## Lattice parameter a and Young's modulus calculated for crystals of space group Pmc2_1 that contain germanium

The following table summarizes the lattice parameter a and Young's modulus of 9 crystals of space group Pmc2_1 that contain germanium, as calculated with SevenNet at the SevenNet-l3i5 level.

```
crystal	a (Å)	Young's modulus (GPa)
CoNiSiGe	3.304	121
Ni2SiGe	3.430	135
CoPtGe2	3.555	104
PdPtSiGe	3.617	87
Pt4SiGe	3.662	46
PdPtGe2	3.682	70
ScNbSiGe	3.770	153
ScTaSiGe	3.790	141
Pd4SiGe	3.798	69
```

Among the crystals considered, Pd4SiGe has the largest lattice parameter a, at 3.798 Å, while the smallest lattice parameter a, 3.304 Å, is obtained for CoNiSiGe. No clear relation between the lattice parameter a and the Young's modulus is apparent in this table. Although ScTaSiGe and Pd4SiGe have nearly equal values of the lattice parameter a, 3.790 Å and 3.798 Å, the Young's modulus is 141 GPa for ScTaSiGe and 69 GPa for Pd4SiGe.